### Computed elastic constant C11 and elastic constant C33 of crystals that contain cadmium

We calculated elastic constant C11 and elastic constant C33 for 10 crystals that contain cadmium. The method was PET-OMat-S+D3(BJ). The program was UPET 0.3.1. The results are listed below. The mean atomic mass follows directly from the formula of each crystal.

\begin{tabular}{lrrr}
\hline
crystal & C11 (GPa) & C33 (GPa) & mean atomic mass (u) \\
\hline
MgCd4TeS4 (I-4m2) & 82 & 59.4 & 72.98 \\
MgCdPb2P4 (I-4) & 68 & 70.2 & 84.38 \\
MgZnCd2Te4 (P3m1) & 58 & 73.8 & 103.11 \\
MgCdSe2 (R3m) & 74 & 77.5 & 73.66 \\
HgCdSe2 (P3m1) & 67 & 80.3 & 117.74 \\
CdHgTeS (P3m1) & 59 & 82.0 & 118.16 \\
MgZn2CdSe4 (P3m1) & 81 & 97.2 & 72.92 \\
Zn3CdTe2Se2 (P3m1) & 73 & 99.4 & 90.21 \\
Zn3CdTe2SeS (P3m1) & 71 & 101.6 & 84.35 \\
Cd6SeS5 (P-62m) & 100 & 131.2 & 76.14 \\
\hline
\end{tabular}

The elastic constants C11 mostly run against the mean atomic masses. A crystal with a higher mean atomic mass usually has a lower elastic constant C11. Compare Cd6SeS5 with MgZn2CdSe4. The mean atomic mass of Cd6SeS5, 76.14 u, is higher than the 72.92 u of MgZn2CdSe4. The elastic constant C11 of Cd6SeS5, 100 GPa, is higher than the 81 GPa of MgZn2CdSe4. This goes against the tendency.